Table of elastic constant C44, minimum optical phonon frequency and bulk modulus for crystals of four elements

Values of elastic constant C44, minimum optical phonon frequency and bulk modulus for 14 crystals of four elements follow. They were calculated with PET-OMat-S in UPET 0.3.1.

```json
[
  {"crystal": "ZrHf2CN2", "structure": "P-3m1", "C44 (GPa)": 165.2, "min. optical phonon at Γ (cm⁻¹)": 110.09, "bulk modulus (GPa)": 240.34},
  {"crystal": "TaVCN", "structure": "P3m1", "C44 (GPa)": 144.1, "min. optical phonon at Γ (cm⁻¹)": 194.88, "bulk modulus (GPa)": 313.98},
  {"crystal": "BaZrAl2O6", "structure": "P4/mmm", "C44 (GPa)": 131.6, "min. optical phonon at Γ (cm⁻¹)": -255.68, "bulk modulus (GPa)": 184.12},
  {"crystal": "TiAlWC", "structure": "P6_3mc", "C44 (GPa)": 126.2, "min. optical phonon at Γ (cm⁻¹)": 65.25, "bulk modulus (GPa)": 173.00},
  {"crystal": "HfCoNiSi2", "structure": "I-4m2", "C44 (GPa)": 96.5, "min. optical phonon at Γ (cm⁻¹)": 135.31, "bulk modulus (GPa)": 178.54},
  {"crystal": "TiPtRuW", "structure": "P4mm", "C44 (GPa)": 84.9, "min. optical phonon at Γ (cm⁻¹)": 93.65, "bulk modulus (GPa)": 208.48},
  {"crystal": "Ti4ZnSiC2", "structure": "P-6m2", "C44 (GPa)": 73.2, "min. optical phonon at Γ (cm⁻¹)": 90.25, "bulk modulus (GPa)": 135.52},
  {"crystal": "YCr2BiO6", "structure": "R3", "C44 (GPa)": 65.7, "min. optical phonon at Γ (cm⁻¹)": 103.76, "bulk modulus (GPa)": 147.71},
  {"crystal": "LaFeRu2O6", "structure": "R3", "C44 (GPa)": 48.5, "min. optical phonon at Γ (cm⁻¹)": 81.16, "bulk modulus (GPa)": 169.28},
  {"crystal": "GaIn2B2P5", "structure": "R3m", "C44 (GPa)": 37.6, "min. optical phonon at Γ (cm⁻¹)": 43.97, "bulk modulus (GPa)": 79.46},
  {"crystal": "AlGaIn2Sb4", "structure": "I-4", "C44 (GPa)": 28.9, "min. optical phonon at Γ (cm⁻¹)": 44.28, "bulk modulus (GPa)": 40.54},
  {"crystal": "Mg2GaCuSe4", "structure": "I-42m", "C44 (GPa)": 27.5, "min. optical phonon at Γ (cm⁻¹)": 66.69, "bulk modulus (GPa)": 51.69},
  {"crystal": "CoNiPCl", "structure": "P3m1", "C44 (GPa)": 11.4, "min. optical phonon at Γ (cm⁻¹)": 53.57, "bulk modulus (GPa)": 62.85},
  {"crystal": "VInAsN", "structure": "R3m", "C44 (GPa)": 1.1, "min. optical phonon at Γ (cm⁻¹)": 17.19, "bulk modulus (GPa)": 40.37}
]
```

The elastic constant C44 is highest for ZrHf2CN2 (165.2 GPa) and lowest for VInAsN (1.1 GPa). A higher elastic constant C44 tends to go with a higher bulk modulus, with some exceptions. TiAlWC is an exception: its elastic constant C44 is higher than that of TiPtRuW (126.2 GPa against 84.9 GPa), yet its bulk modulus is lower (173.00 GPa against 208.48 GPa). The mean elastic constant C44 is 127.2 GPa among the 4 crystals that contain carbon and 53.4 GPa among the others.

Imaginary frequencies are listed as negative numbers. Where one appears, the structure is not stable in this form.